### Table of band gaps for crystals that contain lanthanum

For 8 crystals that contain lanthanum, the band gaps were calculated with HSE06 in VASP 6.6.1. The results are listed in the table below. The crystal structures were relaxed beforehand with r2SCAN. The mean atomic mass is not a calculated result. It follows directly from the chemical formula.

```
crystal    structure  mean atomic mass (u)  band gap (eV)
LaScO3          R-3c                 46.37          5.815
La2MgTiO6     P4/mmm                 44.60          3.366
CaLa2S4        I-42d                 63.73          3.081
LaCS            C2/m                 60.99          2.593
LaZnPO          R-3m                 62.82          1.993
LaSeO           Cmce                 77.96          1.421
La2BeSb2S      P-6m2                 93.74          0.801
LaYSb2        P4/mmm                117.83          0.000
```

No crystal in the table exceeds the band gap of LaScO3, which is 5.815 eV, and none falls below that of LaYSb2, which is 0.000 eV. With some exceptions, the crystals with higher mean atomic masses are those with smaller band gaps. The tendency does not hold for LaScO3 and La2MgTiO6. The mean atomic mass of LaScO3, 46.37 u, is higher than that of La2MgTiO6, 44.60 u, but its band gap, 5.815 eV, is larger than the 3.366 eV of La2MgTiO6. Of the crystals in the table, 4 contain oxygen. Their mean band gap is 3.149 eV, against 1.619 eV for the remaining crystals.